# Data set: crystals of two elements and their elastic constant C12, volume per atom and elastic constant C13

We consider 8 crystals of two elements. For each of them, elastic constant C12, volume per atom and elastic constant C13 were calculated with SevenNet-0, using SevenNet 0.13.0.

```
crystal,C12 (GPa),volume per atom (Å³),C13 (GPa)
Ba3N (P6_3/mcm),0,47.422,0
Hf2V (P-6m2),99,19.537,80
CrBe12 (I4/mmm),116,8.192,114
Co3Cu2 (P-3m1),201,12.735,93
TaN (I4_1md),252,10.975,217
RuW (WC type),279,15.119,249
CoW (WC type),352,13.359,259
NiRu2 (P-3m1),372,12.994,179
```

The elastic constant C12 and the elastic constant C13 go roughly hand in hand here. A higher elastic constant C12 generally comes with a higher elastic constant C13. An exception to the trend: NiRu2 has a higher elastic constant C12 than RuW (372 GPa against 279 GPa), but a lower elastic constant C13 (179 GPa against 249 GPa).